Band gaps for crystals of four elements

Below you will find 14 crystals of four elements. Their band gaps were computed with PBE+D2 in Quantum ESPRESSO 7.5. The geometries come from an earlier relaxation with PBE. The mean atomic mass does not come out of the calculations but follows from the chemical formula. Calculations of this kind do not tell us whether all of these crystals can actually be made. Some of them exist only on paper.

```
crystal      structure  band gap (eV)  mean atomic mass (u)
AlGa2In3P6          Pm            1.0                 58.06
NaLiNb2O6           R3            3.3                 31.17
RbKZn2F6         Fm-3m            3.7                 36.93
Na2LiAlF6        Fm-3m            6.6                 19.39
YAl2Ga3N6           Cm            2.0                 36.34
Sr2ZrTiO6       P4/mmm            2.3                 41.03
Al3InAs3N         Pmm2            0.0                 54.32
KCuMoN2          P-4m2            0.0                 45.32
GaCuAsCl    I2_12_12_1            0.2                 60.91
Al3SbAsP          P3m1            0.6                 51.43
Al2GaInO6           R3            2.9                 33.45
Y4AlGa3N8          P-4            2.0                 43.99
In4Sb2AsP           Pm            0.0                101.09
NbCrCN             R3m            0.0                 42.73
```

Crystals with a higher mean atomic mass tend to have a smaller band gap, though not in every case. The tendency does not hold for AlGa2In3P6 and NbCrCN. The mean atomic mass of AlGa2In3P6 is 58.06 u and that of NbCrCN is 42.73 u, but the band gap of AlGa2In3P6 (1.0 eV) is larger than that of NbCrCN (0.0 eV). Taking only the 4 crystals that contain arsenic, the mean band gap comes to 0.2 eV. The rest of the table gives 2.4 eV.